# Crystals that contain germanium: mean nearest-neighbour distance and density of states near the Fermi level

This entry collects mean nearest-neighbour distance and density of states near the Fermi level for 9 crystals that contain germanium. None of the values is measured: I calculated all of them in VASP with PW91.

```
crystal            mean nearest-neighbour distance (Å)  DOS within 0.2 eV of the Fermi level (states/eV per atom)
RhGe (CsCl type)                                2.6706                                                        1.2
IrRuGe (P6_3/mmc)                               2.5638                                                        0.7
CoPdGe2 (Pmn2_1)                                2.4166                                                        0.4
WMoGe (R3m)                                     2.6801                                                        0.6
GeSn (rock salt)                                2.9049                                                        0.6
GeSn3 (P-4m2)                                   2.7619                                                        0.1
PdIrGe (P6_3/mmc)                               2.5932                                                        0.6
TaPt6SiGe (P-6)                                 2.5238                                                        0.4
VMo2Si5Ge (I4mm)                                2.6016                                                        0.3
```

Of the crystals listed, RhGe has the highest density of states near the Fermi level, 1.2 states/eV per atom, and GeSn3 the lowest, 0.1 states/eV per atom. Sorting the crystals by mean nearest-neighbour distance brings no clear order into their density of states near the Fermi level. The mean nearest-neighbour distance hardly differs between RhGe (2.6706 Å) and WMoGe (2.6801 Å), yet the density of states near the Fermi level does: 1.2 states/eV per atom against 0.6 states/eV per atom.